Each row holds one of 11 point defects in crystals that contain tellurium, with its outward shift of the neighbours and defect formation energy as calculated by MACE-MPA-0 in MACE 0.3.16.

| crystal | crystal structure | defect | mean outward shift of neighbours (Å) | defect formation energy (eV) |
|---|---|---|---|---|
| Y2TeO2 | I4/mmm | O vacancy, cell of 24 atoms | 0.179 | 6.242 |
| CaTe | rock salt | Te vacancy, cell of 31 atoms | 0.077 | 3.837 |
| MgZn3Te4 | P-43m | Mg vacancy, cell of 31 atoms | -0.191 | 2.475 |
| Pt3Te5Se | R3 | Te vacancy (site 2 of 3), cell of 35 atoms | 0.083 | 1.617 |
| WTeSe | – | Te vacancy, sheet, cell of 35 atoms | -0.133 | 1.147 |
| GeSb2Te3Se | – | Ge-on-Te antisite (next to 3 Ge and 3 Sb), sheet, cell of 28 atoms | -0.170 | 0.918 |
| MgCdTe2 | P3m1 | Cd-on-Mg antisite, cell of 36 atoms | 0.047 | 0.842 |
| GaIn2Te3 | Immm | Te-on-In antisite, cell of 30 atoms | -0.006 | 0.830 |
| BiSbTe3 | – | Sb-on-Te antisite (next to 2 Bi and 1 Sb), sheet, cell of 20 atoms | -0.058 | 0.745 |
| ZnCd3Te2Se2 | P3m1 | Te-on-Se antisite (next to 3 Cd and 1 Zn), cell of 32 atoms | 0.116 | 0.421 |
| Mg3Cd3Te2SeS3 | P31m | Se-on-Te antisite, cell of 36 atoms | -0.146 | -0.691 |

The Se-on-Te antisite in Mg3Cd3Te2SeS3 shows the lowest defect formation energy (-0.691 eV), while the O vacancy in Y2TeO2 shows the highest (6.242 eV). The outward shift of the neighbours varies without any clear dependence on the defect formation energy. For the 3 crystals that contain cadmium, the defect formation energy averages 0.191 eV, compared with 2.226 eV for the rest.

All defects are neutral. Their energies assume that atoms are exchanged with the pure elements.